Calculations with PBE, run in Quantum ESPRESSO, provide the minimum direct gap and effective electron mass of the 14 crystals of three elements in the table below. The crystal structures come from an earlier relaxation with PBEsol.

| crystal | structure | minimum direct gap (eV) | electron mass (mₑ) |
|---|---|---|---|
| Mg3Al2O6 | R3m | 3.772 | 0.352 |
| MgRh2O4 | spinel | 1.155 | 0.598 |
| TiSnC2 | P-4m2 | 1.524 | 0.370 |
| MnCr2O4 | I4_1md | 1.268 | 1.131 |
| KMoS2 | P-1 | 0.895 | 0.570 |
| Sc2Sn2O7 | Fd-3m | 2.928 | 0.406 |
| Mg2AsI | R3m | 0.786 | 0.157 |
| ScIn3N4 | Cm | 0.767 | 0.125 |
| Si2CO6 | C222 | 6.160 | 0.549 |
| Ba2ZnN2 | I4/mmm | 0.478 | 0.876 |
| TlBiI4 | Cmmm | 1.003 | 0.300 |
| Al2AsP | R3m | 2.203 | 0.321 |
| Si3CO8 | C2 | 5.957 | 0.534 |
| B3PN2 | Cm | 1.660 | 0.504 |

In this table, the minimum direct gap and the effective electron mass show no clear relation.